**Results for films with (110) faces: maximum atomic spin moment, work function and surface energy**

Below are maximum atomic spin moment, work function and surface energy for 14 films with (110) faces. All numbers come from our own PBEsol calculations in SIESTA.

| crystal | crystal structure | film | max. spin moment of an atom (μB) | work function (eV) | surface energy (J/m²) |
|---|---|---|---|---|---|
| Ni3Pd(110) | Pmmm | 4.1 Å | 0.774 | 5.131 | 2.237 |
| MnAu4(110) | I4/m | 9.1 Å | 4.179 | 4.929 | 1.707 |
| FePt(110) | P4/mmm | 5.7 Å | 3.187 | 4.835 | 2.795 |
| MnFe2Ni3(110) | Pmmm | 6.1 Å | 3.718 | 4.756 | 2.707 |
| FeCo(110) | CsCl type | 5.9 Å | 2.863 | 4.723 | 2.987 |
| FeW3(110) | Fm-3m | 8.7 Å | 2.100 | 4.621 | 3.413 |
| MnPtAs(110) | half-Heusler | 6.3 Å | 4.182 | 4.558 | 1.383 |
| CoNi(110) | P4/mmm | 6.9 Å | 1.870 | 4.429 | 3.179 |
| MnAlNi2(110) | Heusler | 4.0 Å | 3.717 | 4.392 | 2.337 |
| Ni(110) | fcc | 3.7 Å | 0.808 | 4.298 | 3.046 |
| Fe3NiB2(110) | Fmm2 | 7.2 Å | 2.838 | 4.264 | 3.116 |
| MnCoSn2(110) | Heusler | 8.9 Å | 3.554 | 4.218 | 0.493 |
| LiMnPd2(110) | Heusler | 4.3 Å | 4.078 | 4.075 | 1.535 |
| MnFe3(110) | P4/mmm | 3.9 Å | 4.122 | 3.748 | 3.341 |

Comparing the maximum atomic spin moment with the work function across the table reveals no clear pattern. Ni3Pd(110) has the largest work function in the table, at 5.131 eV, and MnFe3(110) the smallest, at 3.748 eV. The maximum atomic spin moment hardly separates MnAu4(110) (4.179 μB) from MnFe3(110) (4.122 μB). The work function does, with 4.929 eV against 3.748 eV.